We compute the shear modulus and band gap of 16 crystals that contain gallium with r2SCAN, using the unnamed plane-wave code, and collect the results in the table below.

| crystal | structure | shear modulus (GPa) | band gap (eV) |
|---|---|---|---|
| GaRu | CsCl type | 104.44 | 0.000 |
| YScGa2O6 | R3 | 77.82 | 4.249 |
| YMgGaSnN4 | Pm | 48.59 | 1.205 |
| LaGa2Ag3O6 | C2/m | 37.85 | 1.396 |
| AlGaPN | P222_1 | 73.98 | 0.000 |
| GaInAsP | I2_12_12_1 | 40.45 | 0.985 |
| LaGa3 | Cu3Au type | 34.53 | 0.000 |
| GaIn3O6 | R-3 | 70.49 | 2.068 |
| ScGa5N6 | R3 | 89.63 | 2.636 |
| Al2GaCd3Bi3Te3 | Cm | 19.47 | 0.000 |
| AlGa4InAs3P3 | P1 | 46.97 | 1.393 |
| Al2GaN3 | Cmc2_1 | 125.80 | 3.930 |
| Al5GaN6 | P31m | 129.44 | 4.404 |
| Al3GaO6 | R3 | 146.08 | 5.774 |
| GaNi | CsCl type | 49.48 | 0.000 |
| Sc3Ga2N5 | Immm | 119.20 | 1.418 |

A larger band gap mostly goes with a higher shear modulus in this set. LaGa2Ag3O6 and GaRu illustrate a departure: the band gap is 1.396 eV for LaGa2Ag3O6 and 0.000 eV for GaRu, but the shear modulus of LaGa2Ag3O6 (37.85 GPa) is lower than that of GaRu (104.44 GPa). AlGa4InAs3P3 and AlGaPN form another exception. AlGa4InAs3P3 has the larger band gap (1.393 eV versus 0.000 eV), yet its shear modulus is lower (46.97 GPa versus 73.98 GPa). AlGa4InAs3P3 and Sc3Ga2N5 have nearly the same band gap (1.393 eV and 1.418 eV) but clearly different shear modulus (46.97 GPa and 119.20 GPa).